The following table reports calculated change in volume per atom, distance to the site's neighbours and density of states near the Fermi level for 9 arsenic-doped crystals, obtained with r2SCAN+rVV10 in the unnamed code.

\begin{tabular}{lrrrrr}
\hline
crystal & crystal structure & defect & change in volume (\%) & mean distance to neighbours (Å) & DOS within 0.4 eV of the Fermi level (states/eV per atom) \\
\hline
Ge3Sn5 & P-43m & As-doped, cell of 32 atoms & 0.863 & 2.723 & 0.1 \\
Hf3WSe8 & Pmm2 & As-doped, cell of 24 atoms & -1.283 & 2.620 & 0.4 \\
YSi3 & I4/mmm & As-doped, cell of 32 atoms & 0.793 & 2.690 & 0.3 \\
Ge & diamond & As-doped, cell of 54 atoms & 0.753 & 2.503 & 0.1 \\
MnSi2 & I4/mcm & As-doped, cell of 24 atoms & 0.927 & 2.447 & 0.6 \\
Ti4Co7Ge6 & Im-3m & As-doped, cell of 34 atoms & 0.059 & 2.335 & 0.8 \\
Sc2BiP & P6\_3/mmc & As-doped, cell of 32 atoms & -1.351 & 2.821 & 0.4 \\
NbMoS4 & Cm & As-doped, cell of 36 atoms & -0.096 & 2.573 & 0.5 \\
LaNi2SiSn & I4mm & As-doped, cell of 25 atoms & 0.414 & 2.427 & 0.7 \\
\hline
\end{tabular}

We find no evident connection between the change in volume per atom and the density of states near the Fermi level for this set of crystals. Averaged over the 3 crystals that contain silicon, the change in volume per atom is 0.711 %, against -0.176 % for the others.